Computed elastic constant C12, density, Debye temperature and mean nearest-neighbour distance of crystals that contain palladium

The table lists the elastic constant C12, density, Debye temperature and mean nearest-neighbour distance of 6 crystals that contain palladium, calculated with PBEsol in the unnamed code.

```
crystal,C12 (GPa),density (g/cm³),elastic Debye temperature (K),mean nearest-neighbour distance (Å)
PdSn2 (fluorite),76,8.54,194.72,2.7903
AlCuPd2 (I4/mmm),135,9.40,370.05,2.6112
PdRu (P-3m1),196,12.33,384.65,2.6256
Pd6SiGe2 (P-62m),163,10.39,316.37,2.4868
Pd2Pt7 (P-31m),229,19.55,258.22,2.7521
InPd5 (P-62m),155,11.72,290.65,2.7632
```

Range of the elastic constant C12: from 76 GPa for PdSn2 to 229 GPa for Pd2Pt7. Density and elastic constant C12 mostly rise together: a higher density usually means a higher elastic constant C12. InPd5 and Pd6SiGe2 go against this. InPd5 has the higher density (11.72 g/cm³ against 10.39 g/cm³), yet its elastic constant C12 is lower: 155 GPa against 163 GPa.